Computed elastic constant C11, volume per atom, elastic constant C12 and elastic constant C13 of crystals of four elements

The table lists 16 crystals of four elements together with their elastic constant C11, volume per atom, elastic constant C12 and elastic constant C13. All values were calculated with PET-MAD-S 1.6 in UPET 0.3.1.

| crystal | C11 (GPa) | volume per atom (Å³) | C12 (GPa) | C13 (GPa) |
|---|---|---|---|---|
| Cd6TeSe2S3 (P4/mmm) | 106 | 22.54 | 50.2 | 43.06 |
| GaIn2BiP2 (P3m1) | 99 | 27.60 | 37.4 | 30.33 |
| LiLaCu2P2 (P-3m1) | 181 | 16.15 | 46.1 | 47.33 |
| Ti2TaWN2 (P4mm) | 348 | 12.24 | 203.4 | 165.55 |
| Ti4AlSbC2 (P-6m2) | 261 | 14.37 | 80.2 | 69.23 |
| HgPbSeS (R3m) | 68 | 25.15 | 57.2 | 41.52 |
| CaScGaN2 (R3m) | 239 | 14.05 | 61.1 | 41.60 |
| SrHfCu2Sb4 (P4mm) | 102 | 23.02 | 52.0 | 46.68 |
| CsHfTlF6 (P3m1) | 38 | 18.38 | 25.1 | 17.05 |
| TiTl2CdTe4 (I-42m) | 35 | 32.77 | 15.8 | 13.80 |
| ZrHfGeN (R3m) | 257 | 15.57 | 112.7 | 108.20 |
| Zn5CdTe5S (P3m1) | 77 | 28.01 | 33.9 | 27.95 |
| Zn3Cd4Te6Se (R3m) | 69 | 31.35 | 29.2 | 26.43 |
| ZrSi5Ge3C3 (P3m1) | 158 | 14.68 | 71.6 | 105.28 |
| SrMoGeO6 (P312) | 240 | 13.32 | 124.1 | 59.69 |
| Nb5MoP3C3 (P3m1) | 353 | 13.43 | 127.3 | 181.81 |

The elastic constant C11 is highest for Nb5MoP3C3 (353 GPa) and lowest for TiTl2CdTe4 (35 GPa). For most crystals here, the elastic constant C13 and the elastic constant C11 change in the same direction. A higher elastic constant C13 usually comes with a higher elastic constant C11. The tendency does not hold everywhere. Take HgPbSeS and Zn5CdTe5S. The elastic constant C13 of HgPbSeS is 41.52 GPa and that of Zn5CdTe5S is 27.95 GPa, so HgPbSeS has the higher elastic constant C13. Even so, the elastic constant C11 of HgPbSeS is lower than that of Zn5CdTe5S, 68 GPa compared with 77 GPa.